Exercise: comparing density of states near the Fermi level and net spin moment per atom across crystals of space group I-4m2

We start from a table of 9 crystals of space group I-4m2. The columns give the density of states near the Fermi level and net spin moment per atom, which were obtained from PBE calculations run in VASP.

```
crystal     DOS within 0.2 eV of the Fermi level (states/eV per atom)  net moment per atom (μB)
ErNiRuSi2                                                       1.063                     0.511
FeCoPt2                                                         0.898                     1.356
MnCoB2                                                          0.623                     0.393
HfCoNiSi2                                                       0.596                     0.146
Ba2MnReSb4                                                      0.564                     0.329
Sr2MnReSb4                                                      0.528                     0.341
FeCoB2                                                          0.519                     0.410
NbVO4                                                           0.512                     0.311
Li2MnFeO4                                                       0.455                     1.004
```

There is no obvious tendency linking net spin moment per atom and density of states near the Fermi level among these crystals. The mean density of states near the Fermi level is 0.542 states/eV per atom for the 4 crystals that contain manganese and 0.718 states/eV per atom for those that do not. If we sort by density of states near the Fermi level, ErNiRuSi2 comes out on top with 1.063 states/eV per atom and Li2MnFeO4 ends up last with 0.455 states/eV per atom.